Table of change in volume per atom, substitution energy and density of states near the Fermi level for 11 point defects in crystals that contain germanium. The calculations were done in the unnamed code with PBE.

```
crystal      crystal structure                      defect  change in volume (%)  substitution energy (eV)  DOS within 0.4 eV of the Fermi level (states/eV per atom)
WMoSi2Ge2                 Cmmm  Sb-doped, cell of 36 atoms                 1.560                      1.52                                                       0.21
Si5GeC4                   Imm2   P-doped, cell of 30 atoms                −0.471                      1.04                                                       0.10
LaPd2Ge2                I4/mmm  Sr-doped, cell of 25 atoms                 0.538                      0.81                                                       0.60
TiNbSiGe                    Cm  Ta-doped, cell of 32 atoms                 1.121                      0.71                                                       0.53
Si4GeSn3                    Cm  Sb-doped, cell of 32 atoms                 1.718                      0.57                                                       0.14
Ti3NbSi2Ge2                 Pm  Ga-doped, cell of 32 atoms                 0.264                      0.34                                                       0.61
SiGe2Sn                     Pm  Al-doped, cell of 24 atoms                 0.637                     −0.05                                                       0.14
CoNiSi3Ge                  R3m  Pt-doped, cell of 24 atoms                 2.810                     −0.08                                                       0.24
La3ScGe3                 P-6m2  Mg-doped, cell of 28 atoms                −0.553                     −0.08                                                       0.60
CaSiGe                     R3m  Ga-doped, cell of 36 atoms                 0.742                     −0.10                                                       0.17
CuPdSi2Ge2                 R3m  In-doped, cell of 24 atoms                 2.258                     −0.24                                                       0.35
```

We see no clear connection between change in volume per atom and density of states near the Fermi level for these crystals. The density of states near the Fermi level of Ga-doped Ti3NbSi2Ge2 is highest in the table at 0.61 states/eV per atom, while that of P-doped Si5GeC4 is lowest at 0.10 states/eV per atom.

All defects here are neutral. Their energies refer to atoms exchanged with the pure elements.